**A table of effective hole mass and effective electron mass for crystals of space group P1**

For 14 crystals of space group P1 we calculated the effective hole mass and effective electron mass with r2SCAN, using the unnamed code, and the results are collected in the table below. The crystal structures had been relaxed beforehand with PBEsol. The column of mean atomic masses is derived from the formulas, not from the calculations.

```
crystal        mean atomic mass (u)  hole mass (mₑ)  electron mass (mₑ)
TaNb3O10                       44.3            4.08                1.41
ZrHf2Si3N8                     46.0            1.62                1.04
LuScSiGeO7                     39.3            2.59                0.51
SiSnC8                         24.3            0.64                0.44
Zn4AsPH2O10                    29.4            2.89                0.40
Mg3ZnSi4N8                     22.7            1.22                0.36
MgZn3Si4N8                     27.8            1.17                0.34
Mg4Si2GeSnN8                   28.5            1.72                0.31
ScAlGa4In2O12                  38.6            1.03                0.29
Si8GeSn3                       54.5            0.16                0.27
Ge2SnTe2Se                     99.7            0.07                0.21
Zn10TeSe3S6                    60.5            0.39                0.17
Zn10Te3SeS6                    65.4            0.38                0.16
Ga3In2AsN4                     57.0            0.17                0.07
```

At one end of the range sits TaNb3O10, whose effective hole mass is 4.08 mₑ, and at the other end sits Ge2SnTe2Se, with 0.07 mₑ. There is a general tendency for the effective electron mass to be larger where the effective hole mass is larger. A counterexample is Mg4Si2GeSnN8, whose effective hole mass (1.72 mₑ) is larger than that of SiSnC8 (0.64 mₑ) but whose effective electron mass (0.31 mₑ) is smaller than the value for SiSnC8 (0.44 mₑ).